This section turns to 8 crystals that contain sodium, whose maximum zone-centre phonon frequency without LO shift, minimum optical phonon frequency and volume per atom were computed with PBE as implemented in the unnamed code and are listed in the table that follows.

```
crystal     structure  max. phonon at Γ, no LO shift (cm⁻¹)  min. optical phonon at Γ (cm⁻¹)  volume per atom (Å³)
NaLiBrCl          R3m                                287.36                               78                22.062
NaLaO2       I4_1/amd                                364.94                               80                16.727
NaTe2O6         Fd-3m                                559.52                              -85                15.939
NaGaF4          I-4m2                                587.24                              -63                14.121
NaLaZr2O6      P4/mmm                                741.70                              -94                14.144
Na2MoO4          Cmcm                                891.28                               40                15.708
Na2Si2O5       P4/mmm                                966.85                               74                 9.950
NaBe2BO3F2        R32                               1290.51                              -62                11.207
```

The largest volume per atom in the table is found for NaLiBrCl, namely 22.062 Å³, and the smallest for Na2Si2O5, namely 9.950 Å³. On the whole, crystals with a higher maximum zone-centre phonon frequency without LO shift tend to have a smaller volume per atom, although the tendency is not without exceptions. Na2MoO4 runs against this tendency: its maximum zone-centre phonon frequency without LO shift of 891.28 cm⁻¹ is higher than that of NaGaF4 (587.24 cm⁻¹), yet its volume per atom, 15.708 Å³, is larger than the 14.121 Å³ found for NaGaF4.

Imaginary phonon frequencies appear in the table as negative numbers. Their occurrence signals that the structure in this particular form is not stable.